Calculation of density of states near the Fermi level and defect formation energy for point defects in crystals that contain carbon

For 9 point defects in crystals that contain carbon, the density of states near the Fermi level and defect formation energy were calculated with GPAW at the r2SCAN level. The results are given in the table.

| crystal | crystal structure | defect | DOS within 0.4 eV of the Fermi level (states/eV per atom) | defect formation energy (eV) |
|---|---|---|---|---|
| Si5C | P-6m2 | Si-on-C antisite, cell of 36 atoms | 0.093 | −2.048 |
| Si3Ge3C2 | P3m1 | C vacancy (next to 3 Ge and 1 Si), cell of 31 atoms | 0.135 | 0.033 |
| Si3C | P3m1 | C interstitial, cell of 37 atoms | 0.161 | 0.101 |
| Al3InC3 | P-6m2 | Al vacancy (4-fold site), cell of 27 atoms | 0.204 | 2.556 |
| Nb2AsC | P6_3/mmc | Nb vacancy, cell of 31 atoms | 0.280 | 3.241 |
| Ti5CN4 | C2/m | Ti vacancy (next to 6 N), cell of 29 atoms | 0.299 | 3.476 |
| Hf2Ta3C5 | R-3m | Ta vacancy (site 2 of 2), cell of 29 atoms | 0.209 | 4.455 |
| Ta2NbC3 | P-3m1 | C interstitial, cell of 25 atoms | 0.306 | 5.348 |
| Ti3NbAl2C2 | P3m1 | Ti vacancy (site 2 of 3), cell of 31 atoms | 0.539 | 5.878 |

The density of states near the Fermi level and the defect formation energy are found to rise together in most cases. The Nb vacancy in Nb2AsC goes against this: its density of states near the Fermi level is higher than that of the Ta vacancy in Hf2Ta3C5 (0.280 states/eV per atom against 0.209 states/eV per atom), yet its defect formation energy is lower (3.241 eV against 4.455 eV). Among the crystals listed, the defect formation energy is highest for the Ti vacancy in Ti3NbAl2C2, at 5.878 eV, and lowest for the Si-on-C antisite in Si5C, at −2.048 eV. Neutral defects are considered, with energies referred to exchange of atoms with the pure elements.